Point defects in crystals that contain nitrogen: distance to the site's neighbours and maximum atomic spin moment

For 8 point defects in crystals that contain nitrogen, I ran r2SCAN calculations in VASP and collected the distance to the site's neighbours and maximum atomic spin moment in the table below.

```json
[
  {"crystal": "AlGa5N6", "crystal structure": "R3", "defect": "20% Fe", "mean distance to neighbours (Å)": 1.973, "max. spin moment of an atom (μB)": 3.908},
  {"crystal": "BaSi6N8O", "crystal structure": "Imm2", "defect": "Ga-doped, cell of 32 atoms", "mean distance to neighbours (Å)": 1.855, "max. spin moment of an atom (μB)": 0.171},
  {"crystal": "Al3GaIn2N6", "crystal structure": "P3m1", "defect": "Si-doped, cell of 36 atoms", "mean distance to neighbours (Å)": 1.812, "max. spin moment of an atom (μB)": 0.213},
  {"crystal": "NaNO2", "crystal structure": "Imm2", "defect": "12.5% C", "mean distance to neighbours (Å)": 1.244, "max. spin moment of an atom (μB)": 0.297},
  {"crystal": "MgGeN2", "crystal structure": "Pna2_1", "defect": "In-doped, cell of 32 atoms", "mean distance to neighbours (Å)": 2.109, "max. spin moment of an atom (μB)": 0.183},
  {"crystal": "Al2GaInN4", "crystal structure": "P-42m", "defect": "Pb-doped, cell of 32 atoms", "mean distance to neighbours (Å)": 2.285, "max. spin moment of an atom (μB)": 0.140},
  {"crystal": "InN", "crystal structure": "wurtzite", "defect": "12.5% Mn", "mean distance to neighbours (Å)": 2.014, "max. spin moment of an atom (μB)": 3.750},
  {"crystal": "MgTiN2", "crystal structure": "Pnma", "defect": "25% V", "mean distance to neighbours (Å)": 1.989, "max. spin moment of an atom (μB)": 0.792}
]
```

I could not find a consistent link between the distance to the site's neighbours and the maximum atomic spin moment in these data. AlGa5N6 with 20% Fe and MgTiN2 with 25% V have nearly the same distance to the site's neighbours (1.973 Å and 1.989 Å), but clearly different maximum atomic spin moments: 3.908 μB and 0.792 μB. The maximum atomic spin moment ranges from 0.140 μB for Pb-doped Al2GaInN4 up to 3.908 μB for AlGa5N6 with 20% Fe.